### Ionisation energy, electron affinity and minimum direct gap: calculated values for films with (100) faces

The 15 films with (100) faces in this table are compared by ionisation energy, electron affinity and minimum direct gap. The calculations used PBEsol and were run in CP2K. All calculations used structures previously relaxed with PBE.

```json
[
  {"crystal": "TaVO5(100)", "crystal structure": "Pmn2_1", "film": "7.5 Å", "ionisation energy (eV)": 7.017, "electron affinity (eV)": 5.069, "minimum direct gap (eV)": 2.0},
  {"crystal": "TeSe(100)", "crystal structure": "C2", "film": "11.0 Å", "ionisation energy (eV)": 5.441, "electron affinity (eV)": 4.813, "minimum direct gap (eV)": 0.8},
  {"crystal": "ScAlO3(100)", "crystal structure": "C2/m", "film": "10.6 Å", "ionisation energy (eV)": 7.368, "electron affinity (eV)": 4.536, "minimum direct gap (eV)": 3.6},
  {"crystal": "AlGa2Sb2As(100)", "crystal structure": "Imm2", "film": "4.3 Å", "ionisation energy (eV)": 4.938, "electron affinity (eV)": 4.169, "minimum direct gap (eV)": 0.8},
  {"crystal": "Al3Ga2As3P2(100)", "crystal structure": "Imm2", "film": "4.0 Å", "ionisation energy (eV)": 5.762, "electron affinity (eV)": 3.873, "minimum direct gap (eV)": 1.9},
  {"crystal": "ZrHfO4(100)", "crystal structure": "P2_1", "film": "15.3 Å", "ionisation energy (eV)": 7.331, "electron affinity (eV)": 3.862, "minimum direct gap (eV)": 3.5},
  {"crystal": "Sr2TiSnO6(100)", "crystal structure": "I4/m", "film": "11.3 Å", "ionisation energy (eV)": 6.384, "electron affinity (eV)": 3.798, "minimum direct gap (eV)": 2.6},
  {"crystal": "GaAlN2(100)", "crystal structure": "Pca2_1", "film": "13.7 Å", "ionisation energy (eV)": 5.785, "electron affinity (eV)": 3.682, "minimum direct gap (eV)": 2.2},
  {"crystal": "Cs2Se3(100)", "crystal structure": "Cmc2_1", "film": "16.2 Å", "ionisation energy (eV)": 4.368, "electron affinity (eV)": 3.565, "minimum direct gap (eV)": 0.8},
  {"crystal": "SiO2(100)", "crystal structure": "P2_1", "film": "4.4 Å", "ionisation energy (eV)": 8.359, "electron affinity (eV)": 3.051, "minimum direct gap (eV)": 5.3},
  {"crystal": "SrBr2(100)", "crystal structure": "Pnma", "film": "17.3 Å", "ionisation energy (eV)": 7.072, "electron affinity (eV)": 2.936, "minimum direct gap (eV)": 4.1},
  {"crystal": "Al2O3(100)", "crystal structure": "C2/m", "film": "5.8 Å", "ionisation energy (eV)": 6.999, "electron affinity (eV)": 2.935, "minimum direct gap (eV)": 4.1},
  {"crystal": "ZrO2(100)", "crystal structure": "P4_2/nmc", "film": "7.2 Å", "ionisation energy (eV)": 6.058, "electron affinity (eV)": 2.496, "minimum direct gap (eV)": 3.6},
  {"crystal": "LaCuSeO(100)", "crystal structure": "P4/nmm", "film": "6.1 Å", "ionisation energy (eV)": 3.334, "electron affinity (eV)": 2.316, "minimum direct gap (eV)": 1.0},
  {"crystal": "BaSrZrHfO6(100)", "crystal structure": "I-4", "film": "8.8 Å", "ionisation energy (eV)": 5.767, "electron affinity (eV)": 2.222, "minimum direct gap (eV)": 3.7}
]
```

Crystals with a larger minimum direct gap tend to have a higher ionisation energy. BaSrZrHfO6(100) and TaVO5(100) run against this tendency. Although the minimum direct gap of BaSrZrHfO6(100) is larger, 3.7 eV as against 2.0 eV, its ionisation energy (5.767 eV) is lower than that of TaVO5(100) (7.017 eV). The tendency is also broken by Al2O3(100) and ScAlO3(100). Although the minimum direct gap of Al2O3(100) is larger, at 4.1 eV against 3.6 eV, its ionisation energy of 6.999 eV is lower than the 7.368 eV of ScAlO3(100).